For 10 films with (110) faces, the work function and density of states near the Fermi level given here come from r2SCAN calculations run in the unnamed plane-wave code.

| crystal | crystal structure | film | work function (eV) | DOS within 0.2 eV of the Fermi level (states/eV per atom) |
|---|---|---|---|---|
| TaC(110) | zinc blende | 3.4 Å | 4.432 | 1.019 |
| TiAlCu2(110) | P4mm | 6.2 Å | 4.419 | 0.688 |
| Ta5RuW4(110) | – | 9 Å, Ru at the surface | 4.796 | 0.752 |
| MgNbPt2(110) | P4/mmm | 6.1 Å | 4.399 | 0.529 |
| Cu(110) | – | 9 Å, Cu at the surface | 4.351 | 0.273 |
| Mo(110) | bcc | 6.7 Å | 4.704 | 0.910 |
| Ti2FeCo(110) | – | 8 Å, Co at the surface | 4.471 | 0.500 |
| IrO2(110) | rutile | 16.0 Å | 6.024 | 0.522 |
| TiSi2(110) | Fddd | 6.2 Å | 4.911 | 0.433 |
| Ti(110) | fcc | 5.7 Å | 3.280 | 1.393 |

The work function and the density of states near the Fermi level show no clear relation in this table. IrO2(110) has the largest work function in the table (6.024 eV), and Ti(110) has the smallest work function (3.280 eV).